The following 11 films with (100) faces that contain nitrogen are listed with their mean nearest-neighbour distance and surface energy, as calculated with PET-MAD-S 1.6 in the program UPET.

```
crystal        crystal structure    film  mean nearest-neighbour distance (Å)  surface energy (J/m²)
Cr3GeN(100)              P-42_1m   7.9 Å                                1.986                  2.408
InAlN2(100)               Pmn2_1   9.9 Å                                1.913                  1.621
RbC2N3(100)                 Pbcm   8.6 Å                                1.485                  0.214
Ti4CN(100)                 I-4m2   8.3 Å                                2.043                  2.175
Ti3CN2(100)                 C2/m   4.5 Å                                2.065                  3.802
Ti2N(100)               I4_1/amd   6.2 Å                                2.021                  2.165
Au4N3F3(100)                  C2  17.9 Å                                2.003                  0.244
Y2Sc3N5(100)                C2/m  14.3 Å                                2.152                  3.158
AlIn2N3(100)              Cmc2_1  10.3 Å                                1.962                  1.627
ZrBN2Cl(100)               I-4m2   5.9 Å                                1.743                  0.749
Sc3In2N5(100)               C2/m  18.4 Å                                2.196                  2.595
```

The surface energy ranges from 0.214 J/m² for RbC2N3(100) to 3.802 J/m² for Ti3CN2(100). Crystals with a larger mean nearest-neighbour distance tend to have a higher surface energy as well. Ti2N(100) and Cr3GeN(100) go against this tendency. The mean nearest-neighbour distance of Ti2N(100) is larger (2.021 Å against 1.986 Å), while its surface energy is lower: 2.165 J/m² against 2.408 J/m². Au4N3F3(100) and InAlN2(100) also go against the trend. Au4N3F3(100) has the larger mean nearest-neighbour distance of the two, 2.003 Å against 1.913 Å, and still its surface energy is lower, with 0.244 J/m² for Au4N3F3(100) and 1.621 J/m² for InAlN2(100). With 2.043 Å and 2.065 Å, Ti4CN(100) and Ti3CN2(100) are nearly matched in mean nearest-neighbour distance. In surface energy, however, they differ clearly: 2.175 J/m² for Ti4CN(100) and 3.802 J/m² for Ti3CN2(100). On average, the surface energy is 2.714 J/m² for the 3 crystals that contain titanium and 1.577 J/m² for the rest.